## Calculation of electron affinity and minimum direct gap for sheets that contain selenium

Calculated values of the electron affinity and minimum direct gap are reported here for 16 sheets that contain selenium. All calculations were carried out in the unnamed code at the r2SCAN+rVV10 level.

```
crystal                      form  electron affinity (eV)  minimum direct gap (eV)
ZrSeS                single layer                     5.3                      1.0
PbSeO3                   2 layers                     2.3                      3.8
MoSeS                    2 layers                     4.3                      1.6
WMoSe4                   2 layers                     3.9                      1.5
HfSe2                single layer                     4.9                      1.8
Ga3SeS2                  2 layers                     3.7                      2.3
In2Se3               single layer                     4.0                      1.7
InSe         parallel, Se over In                     4.4                      1.5
Hf3SnSe2S6           single layer                     6.3                      0.3
Sn3Se3S                  2 layers                     4.6                      0.4
MoSe2                    2 layers                     4.0                      1.5
ZrTiSnSe6            single layer                     5.5                      0.7
AgBiP2Se6                2 layers                     4.0                      1.9
Ag2WSe4              single layer                     4.0                      1.5
BiSb5Te6Se3          single layer                     4.3                      1.1
In2SeS               single layer                     4.3                      2.3
```

The largest minimum direct gap in the table is found for PbSeO3 (3.8 eV), the smallest for Hf3SnSe2S6 (0.3 eV). Crystals with a larger electron affinity tend to have a smaller minimum direct gap. Against the trend, a larger electron affinity is found for In2SeS than for WMoSe4 (4.3 eV and 3.9 eV), whereas the minimum direct gap of In2SeS is larger: 2.3 eV, compared with 1.5 eV. A deviation of the same kind is observed for HfSe2 relative to MoSe2. The electron affinity of HfSe2 is larger, at 4.9 eV against 4.0 eV, but a larger minimum direct gap is obtained for it (1.8 eV against 1.5 eV). Averaged over the 3 crystals that contain tin, the minimum direct gap is 0.5 eV, while the remaining crystals average 1.8 eV.